**Values of formation energy and mean nearest-neighbour distance for crystals of space group P-3m1 that contain tellurium**

For each of 13 crystals of space group P-3m1 that contain tellurium, the table gives the formation energy and mean nearest-neighbour distance as calculated with PBE+D3(BJ) in VASP 6.6.1.

```
crystal	formation energy (eV/atom)	mean nearest-neighbour distance (Å)
Zr2Te3Se	-0.8744	2.834
NbSnTe4	-0.2099	2.884
Sc3TeSe2	-1.3519	2.688
VTeSe	-0.4857	2.547
Zr3Te2Se4	-1.1849	2.753
Cu2Sb2Te5	-0.0233	2.842
Ti3TaTe8	-0.6027	2.757
Pt2SnTe6	-0.3165	2.805
TiSnTe4	-0.3675	2.864
TaNbTe4	-0.3654	2.788
Mo2TeS3	-0.7698	2.458
PtSn2Te6	-0.2291	2.905
PbSb4Te7	-0.1635	3.063
```

Crystals with a larger mean nearest-neighbour distance tend to have a higher formation energy. A deviation: Zr2Te3Se has mean nearest-neighbour distance 2.834 Å and formation energy -0.8744 eV/atom, while VTeSe has mean nearest-neighbour distance 2.547 Å and formation energy -0.4857 eV/atom. Although the mean nearest-neighbour distance of Zr2Te3Se is larger, its formation energy is lower. Cu2Sb2Te5 has the highest formation energy in the table, -0.0233 eV/atom. The lowest is that of Sc3TeSe2, -1.3519 eV/atom. The mean nearest-neighbour distance of Zr2Te3Se, 2.834 Å, is close to that of Cu2Sb2Te5, 2.842 Å. Their formation energy differs markedly, -0.8744 eV/atom against -0.0233 eV/atom.